The values in this table are formation energy, band gap and mean nearest-neighbour distance for 16 crystals that contain barium, calculated in VASP 6.6.1 at the r2SCAN level.

```
crystal         structure  formation energy (eV/atom)  band gap (eV)  mean nearest-neighbour distance (Å)
Ba3Co                Cmmm                      0.3885            0.0                               3.0042
Ba3Al2Sn2            Immm                     -0.6422            0.0                               3.0898
Ba3P             P6_3/mcm                     -0.7114            0.0                               3.1400
BaAgSb           P6_3/mmc                     -0.9335            0.3                               3.0874
BaAg2Se2            P-3m1                     -1.0193            1.0                               2.8574
Ba4Ge2Te3Se4S          Pm                     -1.4898            1.4                               2.6514
BaTiS3               P3m1                     -1.5665            0.9                               2.5890
Ba2LaAu3O7           Pmmm                     -1.7072            0.0                               2.2258
Ba2InOsO6           Fm-3m                     -2.2357            1.0                               2.1833
BaWMoPbO8             I-4                     -2.4411            3.9                               1.9350
BaGeO3         P2_12_12_1                     -2.5215            4.3                               1.9257
Ba2TaFeO6          P4/mmm                     -2.9196            0.0                               2.1475
Ba2SrV3O9           P-3m1                     -3.0227            0.0                               2.1134
Ba4ZrTiSn2O12      I4/mmm                     -3.0316            2.8                               2.2074
BaSrTiO4             I4mm                     -3.3114            2.3                               2.1671
BaCaF4               R-3m                     -4.1453            7.0                               2.4232
```

Of all the entries, Ba3Co comes out with the highest formation energy (0.3885 eV/atom) and BaCaF4 with the lowest (-4.1453 eV/atom). On the whole, the mean nearest-neighbour distance rises along with the formation energy: where the formation energy is higher, the mean nearest-neighbour distance is usually larger too.

BaWMoPbO8 and BaCaF4 are a case where the trend breaks. Although BaWMoPbO8 has the higher formation energy, at -2.4411 eV/atom versus -4.1453 eV/atom, its mean nearest-neighbour distance is smaller, at 1.9350 Å versus 2.4232 Å. Likewise, BaGeO3 has a higher formation energy than BaSrTiO4 (-2.5215 eV/atom and -3.3114 eV/atom), while the mean nearest-neighbour distance of BaGeO3, 1.9257 Å, is smaller than the 2.1671 Å found for BaSrTiO4. If you take only the 8 crystals that contain oxygen, their mean formation energy is -2.6488 eV/atom. For the others it is -1.2649 eV/atom.